Crystals of space group C2/m that contain tellurium: volume per atom, density and formation energy from calculation

For 18 crystals of space group C2/m that contain tellurium, the volume per atom, density and formation energy were calculated with PBEsol in VASP 6.6.1, and the table gathers the results. Mean atomic masses are fixed by the formula alone and are not outputs of the calculations.

| crystal | volume per atom (Å³) | density (g/cm³) | mean atomic mass (u) | formation energy (eV/atom) |
|---|---|---|---|---|
| Pb5TeSe4 | 29.36 | 8.367 | 147.9 | -0.5005 |
| Pb3Te2Se | 31.72 | 8.340 | 159.3 | -0.4203 |
| Sn5TeSe4 | 27.24 | 6.321 | 103.7 | -0.4093 |
| Pb4Te3S | 31.29 | 8.251 | 155.5 | -0.3999 |
| Cd2TeS | 23.48 | 6.798 | 96.1 | -0.3587 |
| Ni2RhTe4 | 20.26 | 8.556 | 104.4 | -0.3038 |
| InTe | 30.45 | 6.609 | 121.2 | -0.2678 |
| Bi2Sb2Te3Se3 | 30.14 | 7.058 | 128.1 | -0.2354 |
| Zn3Te2Se | 21.30 | 6.891 | 88.4 | -0.2305 |
| Ge3PbTe2Se2 | 25.40 | 6.851 | 104.8 | -0.2051 |
| In2BiSbTe4 | 31.46 | 7.065 | 133.8 | -0.2024 |
| Sb4Te3Se3 | 28.91 | 6.356 | 110.7 | -0.1848 |
| GaInTe3 | 30.56 | 6.165 | 113.5 | -0.1474 |
| Ge5Sn2Te7 | 27.26 | 6.500 | 106.7 | -0.1339 |
| MnCr2Te4 | 22.55 | 7.043 | 95.6 | -0.1265 |
| LiNiAgTe2 | 24.25 | 5.871 | 85.7 | -0.0171 |
| GeBiSbTe4 | 29.61 | 7.322 | 130.5 | -0.0164 |
| LiFeAgTe2 | 25.12 | 5.630 | 85.2 | 0.1075 |

Across the table, volumes per atom run from 20.26 Å³ for Ni2RhTe4 to 31.72 Å³ for Pb3Te2Se. In most rows, mean atomic mass and volume per atom move together: a higher mean atomic mass usually comes with a larger volume per atom.

Ni2RhTe4 and LiFeAgTe2 do not fit the pattern. The mean atomic mass of Ni2RhTe4, 104.4 u, is higher than that of LiFeAgTe2, 85.2 u, but its volume per atom is smaller: 20.26 Å³ versus 25.12 Å³. Pb5TeSe4 and GaInTe3 also go against the trend: Pb5TeSe4 has the higher mean atomic mass, 147.9 u against 113.5 u, yet its volume per atom is smaller than that of GaInTe3, 29.36 Å³ against 30.56 Å³. Similar mean atomic masses, 103.7 u for Sn5TeSe4 and 104.4 u for Ni2RhTe4, go here with clearly different volumes per atom, 27.24 Å³ and 20.26 Å³. Among the 3 crystals that contain indium, the mean volume per atom is 30.82 Å³, compared with 26.53 Å³ among the others.